We look at 13 crystals of space group Cmmm. Their volume per atom and density were calculated with PBE. The code was VASP 6.6.1. Note on the mass column: it is taken from the formula, not from the calculations.

| crystal | volume per atom (Å³) | density (g/cm³) | mean atomic mass (u) |
|---|---|---|---|
| Ta4Ga | 19.6 | 13.4 | 158.7 |
| Ta2N | 17.7 | 11.8 | 125.3 |
| TbMo | 21.0 | 10.1 | 127.4 |
| TaRuGe3 | 18.6 | 8.9 | 100.0 |
| Si3Bi | 20.4 | 6.0 | 73.3 |
| BiSbS4 | 27.0 | 4.7 | 76.5 |
| YTiGeAs3 | 25.5 | 4.7 | 72.4 |
| Cs4La3B | 56.8 | 3.5 | 119.9 |
| Be2CdS2 | 19.2 | 3.4 | 38.9 |
| PdCl4 | 26.1 | 3.2 | 49.6 |
| SiB | 10.7 | 3.0 | 19.4 |
| Al2ClF | 18.6 | 2.4 | 27.1 |
| K | 100.5 | 0.6 | 39.1 |

In this table, density and volume per atom show no clear relation. Density is the mean atomic mass divided by the volume per atom. With mass in u and volume in Å³, multiply by 1.6605 to get g/cm³. The largest volume per atom in the table belongs to K. The smallest belongs to SiB.